## Calculated shear modulus, bulk modulus, maximum zone-centre phonon frequency without LO shift and formation energy of crystals that contain hafnium

The calculations used MACE-MPA-0 in MACE 0.3.16 and cover 14 crystals that contain hafnium. For each, the table gives the shear modulus, bulk modulus, maximum zone-centre phonon frequency without LO shift and formation energy.

```
crystal        structure  shear modulus (GPa)  bulk modulus (GPa)  max. phonon at Γ, no LO shift (cm⁻¹)  formation energy (eV/atom)
BaSr2Hf3O9        P4/mmm                 98.0                 162                                 802.4                       -3.52
SrHfNi4Si4          C2/m                 58.5                 121                                 375.7                       -0.63
ZrHfAlN3            P3m1                106.4                 224                                 616.5                       -1.47
HfTa2NbAl2Co6       P3m1                 67.1                 183                                 406.5                       -0.37
SrHf2PbO6          Fm-3m                 92.4                 171                                 808.2                       -3.12
ZrHfNb2O8           P2/m                 89.1                 267                                 621.2                       -2.99
Hf4AlN3         P6_3/mmc                112.1                 196                                 477.2                       -1.44
HfTiS4              Cmmm                 28.8                  83                                 380.2                       -1.30
MgHfAl2O6          P-3m1                 62.0                 171                                 876.0                       -3.09
HfSiSn2O8           C2/m                102.8                 195                                 773.4                       -2.45
HfNbCN              P3m1                154.7                 269                                 615.2                       -1.09
MgHfFe2Pt2          Imm2                 69.6                 174                                 298.4                       -0.52
HfTaPb2O6         P4/mmm                 64.7                 168                                 611.6                       -2.47
Hf2ZnPt             P4mm                 51.2                 138                                 152.7                       -0.58
```

The bulk modulus mostly increases with the shear modulus, so a higher shear modulus usually means a higher bulk modulus. The tendency does not hold for BaSr2Hf3O9 and HfTa2NbAl2Co6. Although BaSr2Hf3O9 has a higher shear modulus, 98.0 GPa compared with 67.1 GPa, its bulk modulus of 162 GPa is lower than the 183 GPa of HfTa2NbAl2Co6. The shear modulus is highest for HfNbCN and lowest for HfTiS4.